### Crystals that contain lithium: maximum atomic spin moment and band gap

This table holds 9 crystals that contain lithium. The maximum atomic spin moment and band gap shown for each were calculated with mBJ in VASP 6.6.1. Before these calculations, I relaxed the crystal structures with a different method, PBE.

```
crystal    structure  max. spin moment of an atom (μB)  band gap (eV)
LiCrSeS          R3m                               2.8            1.5
LiMg6CrO8     P4/mmm                               2.7            2.0
LiFeP2O7        P2_1                               4.3            2.7
LiCrO2          C2/m                               2.7            3.3
Li2NiW2O8        P-1                               1.8            3.5
LiMnAsO4         I-4                               4.6            3.6
CaLiVF6        P-31c                               1.8            4.2
LiMnPO4          I-4                               4.6            4.6
LiInNi2F8       I422                               1.9            5.5
```

Sorting the table by maximum atomic spin moment does not bring the band gap values into any recognizable order.